### Computed bulk modulus and mean nearest-neighbour distance of crystals with the rock-salt structure

The table that follows gives calculated values of bulk modulus and mean nearest-neighbour distance for 12 crystals with the rock-salt structure. All calculations were run in Quantum ESPRESSO with PBE.

```
crystal	bulk modulus (GPa)	mean nearest-neighbour distance (Å)
LiH	36.24	2.00
VC	307.11	2.08
ZrC	222.95	2.35
TiP	136.60	2.49
LuS	106.81	2.68
ScAs	86.18	2.74
LiBr	25.95	2.76
InP	74.28	2.77
CaS	57.20	2.85
RbF	24.87	2.87
BaSe	36.03	3.33
BaTe	28.64	3.54
```

- At the upper end of the mean nearest-neighbour distance values stands BaTe with 3.54 Å. The lower end is held by LiH, with 2.00 Å.
- Broadly speaking, mean nearest-neighbour distance and bulk modulus move in opposite directions: the crystals whose mean nearest-neighbour distance is larger mostly show a lower bulk modulus.
- A comparison of LuS with LiH runs the other way. With 2.68 Å against 2.00 Å, the mean nearest-neighbour distance of LuS is larger, while its bulk modulus, 106.81 GPa against 36.24 GPa, is higher.
- Another departure concerns CaS, whose mean nearest-neighbour distance of 2.85 Å is larger than the 2.76 Å of LiBr. Even so, the bulk modulus of CaS (57.20 GPa) is higher than that of LiBr (25.95 GPa).